### Crystals of space group R3m: minimum direct gap, density and lattice parameter a

We use GPAW with PBEsol+D3(BJ) to calculate the minimum direct gap, density and lattice parameter a of 10 crystals of space group R3m. The table shows the results. The mean atomic mass does not come from the calculations. It follows directly from the chemical formula.

```
crystal	minimum direct gap (eV)	mean atomic mass (u)	density (g/cm³)	a (Å)
Mg2PBr	0.37	39.9	2.574	4.22
GaSe	0.81	74.3	5.341	3.72
GaAlP2	1.90	39.7	3.277	3.85
GaBP2	1.15	35.6	3.804	3.50
GaAlN2	2.65	31.2	4.696	3.15
Mg2PCl	0.23	28.8	2.023	4.21
AlCdAsSe	1.17	73.3	4.995	4.07
GaAlSb2	0.48	85.1	5.048	4.29
GaAlAs2	0.98	61.6	4.573	3.99
MgHgS2	0.81	72.3	5.141	4.06
```

The largest minimum direct gap we find is that of GaAlN2, 2.65 eV, and the smallest minimum direct gap is that of Mg2PCl, 0.23 eV. As a rule, the table shows a smaller lattice parameter a for crystals whose minimum direct gap is larger. AlCdAsSe does not follow this trend. Its minimum direct gap is larger than that of GaSe (1.17 eV against 0.81 eV), but its lattice parameter a is larger (4.07 Å against 3.72 Å). If we split the table, the 3 crystals that contain magnesium reach a mean minimum direct gap of 0.47 eV, and the rest reach 1.31 eV.